### Change in volume per atom and distance to the site's neighbours of germanium-doped crystals that contain antimony

This entry lists 8 germanium-doped crystals that contain antimony together with their change in volume per atom and distance to the site's neighbours, which I obtained from PBEsol calculations in the unnamed plane-wave code.

```
crystal,crystal structure,defect,change in volume (%),mean distance to neighbours (Å)
InSb,wurtzite,"Ge-doped, cell of 36 atoms",-1.429,2.6297
Al4SbP3,R3m,"Ge-doped, cell of 32 atoms",0.132,2.4356
AlIn4Sb5,Cm,"Ge-doped, cell of 30 atoms",-0.585,2.7116
CuSn2Sb3,Cc,"Ge-doped, cell of 36 atoms",-1.030,2.7042
KCdSb,P4/nmm,"Ge-doped, cell of 24 atoms",-1.669,2.7942
SbO2,C2/c,"Ge-doped, cell of 36 atoms",-0.294,1.9417
GaIn3Sb3P,Pmm2,"Ge-doped, cell of 32 atoms",0.715,2.7063
AlIn3B2Sb6,C222,"Ge-doped, cell of 24 atoms",-2.113,2.1354
```

Ge-doped GaIn3Sb3P has the largest change in volume per atom in the table, 0.715 %, and Ge-doped AlIn3B2Sb6 the smallest, −2.113 %. The distance to the site's neighbours and the change in volume per atom appear unrelated here. Ge-doped CuSn2Sb3 and Ge-doped GaIn3Sb3P have nearly the same distance to the site's neighbours (2.7042 Å and 2.7063 Å), but clearly different values of change in volume per atom: −1.030 % and 0.715 %.